For this exercise we take 12 sheets that contain sulfur and tabulate their minimum direct gap and electron affinity, values that were calculated with LDA using SIESTA. The crystal structures used here had been relaxed beforehand with another method, PBE+D3(BJ).

<table>
<tr><th>crystal</th><th>form</th><th>minimum direct gap (eV)</th><th>electron affinity (eV)</th></tr>
<tr><td>Ta2S5</td><td>single layer</td><td>0.224</td><td>5.89</td></tr>
<tr><td>ZrS2</td><td>4 layers</td><td>1.452</td><td>5.55</td></tr>
<tr><td>Re3S4Cl</td><td>2 layers</td><td>1.320</td><td>5.53</td></tr>
<tr><td>SnS2</td><td>2 layers</td><td>1.591</td><td>5.48</td></tr>
<tr><td>Sn2SeS3</td><td>2 layers</td><td>0.906</td><td>5.45</td></tr>
<tr><td>Pt3Se4S2</td><td>2 layers</td><td>0.422</td><td>4.86</td></tr>
<tr><td>Pd3P2S8</td><td>2 layers</td><td>1.669</td><td>4.76</td></tr>
<tr><td>In4Se3S</td><td>single layer</td><td>1.725</td><td>4.56</td></tr>
<tr><td>Ga3Se2S</td><td>2 layers</td><td>1.596</td><td>4.13</td></tr>
<tr><td>Al2SeS</td><td>parallel, Se over S</td><td>2.422</td><td>4.12</td></tr>
<tr><td>Ga8Se7S</td><td>single layer</td><td>2.120</td><td>4.09</td></tr>
<tr><td>MgAu2SiS4</td><td>2 layers</td><td>1.796</td><td>3.82</td></tr>
</table>

If we order the crystals by minimum direct gap, the electron affinity mostly decreases along the list, so a larger minimum direct gap tends to come with a smaller electron affinity. A case that runs against it is ZrS2, whose minimum direct gap of 1.452 eV exceeds the 0.422 eV of Pt3Se4S2, while its electron affinity of 5.55 eV is larger than the value for Pt3Se4S2, 4.86 eV. Although the minimum direct gap of SnS2 (1.591 eV) is close to that of Ga3Se2S (1.596 eV), the two crystals differ clearly in electron affinity, with 5.48 eV and 4.13 eV.